### Computed electron affinity and minimum direct gap for films that contain oxygen

The electron affinity and minimum direct gap of 14 films that contain oxygen are given below. Each value is a calculated result. The calculations used TPSS in VASP 6.6.1. The structures used here come from a relaxation with PBE.

```
crystal,crystal structure,film,electron affinity (eV),minimum direct gap (eV)
V2Cd2O7(110),C2/m,11.1 Å,4.5,2.775
MgSiO3(0001),R-3,13.7 Å,0.9,4.401
ZrO2(010),–,"8 Å, Zr at the surface",1.4,2.190
Zr2HfO6(010),–,"8 Å, Hf at the surface",1.6,2.159
SnO2(110),–,"7 Å, Sn at the surface",5.2,1.756
HfSiO4(10-10),P6_3mc,5.1 Å,2.9,4.744
SiO2(110),C222_1,13.2 Å,4.8,1.792
Zr3Ti3S4O8(001),–,"8 Å, S at the surface",5.4,1.538
In2Ge2O7(110),C2/m,16.0 Å,5.8,1.798
TiZnO3(0001),R-3,9.4 Å,3.1,3.335
LiBiO3(11-20),R-3c,10.9 Å,7.2,0.169
LaNbO4(001),I4_1/a,5.9 Å,2.5,4.330
LiAlO2(11-20),R-3m,12.7 Å,2.1,3.788
CeO2(111),fluorite,6.3 Å,4.4,1.925
```

Of all crystals here, HfSiO4(10-10) has the largest minimum direct gap. Its value is 4.744 eV. The smallest minimum direct gap is that of LiBiO3(11-20), at 0.169 eV. Crystals with a larger electron affinity mostly have a smaller minimum direct gap. This is a tendency, not a strict rule.

An exception: HfSiO4(10-10) has an electron affinity of 2.9 eV, above the 1.4 eV of ZrO2(010). Its minimum direct gap, 4.744 eV, is larger than the 2.190 eV of ZrO2(010). Among the crystals here, 3 contain silicon. For these, the minimum direct gap averages 3.646 eV. For all others it averages 2.342 eV.